This page collects calculated values of shear modulus, refractive index, Poisson's ratio and elastic constant C11 for 9 crystals that contain gallium. All calculations were carried out in the unnamed code with PBEsol.

\begin{tabular}{lrrrrr}
\hline
crystal & structure & shear modulus (GPa) & long-wavelength refractive index & Poisson's ratio & C11 (GPa) \\
\hline
GaAgSiSe4 & I-4 & 17.7 & 2.804 & 0.290 & 55 \\
Al4GaP5 & R3m & 47.0 & 2.956 & 0.270 & 158 \\
AlGa4P5 & I-4m2 & 51.4 & 3.183 & 0.249 & 163 \\
AlGaS3 & R3c & 44.9 & 2.988 & 0.303 & 171 \\
Zn2GaPN4 & I-4 & 104.5 & 2.360 & 0.273 & 287 \\
ScGa5N6 & R3 & 83.3 & 2.477 & 0.297 & 300 \\
ScGa5N6 & P3m1 & 79.0 & 2.484 & 0.306 & 312 \\
GaN & wurtzite & 107.2 & 2.429 & 0.261 & 344 \\
YSc2Ga2N5 & R-3m & 90.0 & 3.070 & 0.308 & 378 \\
\hline
\end{tabular}

The shear modulus is highest for GaN and lowest for GaAgSiSe4, with values of 107.2 GPa and 17.7 GPa respectively. In general, the elastic constant C11 rises with the shear modulus, though not in every case. Zn2GaPN4 and ScGa5N6 (P3m1) run counter to this tendency. Zn2GaPN4 has the higher shear modulus of the two, 104.5 GPa against 79.0 GPa, but a lower elastic constant C11, 287 GPa against 312 GPa. Splitting the table by whether the crystals contain nitrogen gives mean shear moduli of 92.8 GPa for those 5 and 40.2 GPa for the rest.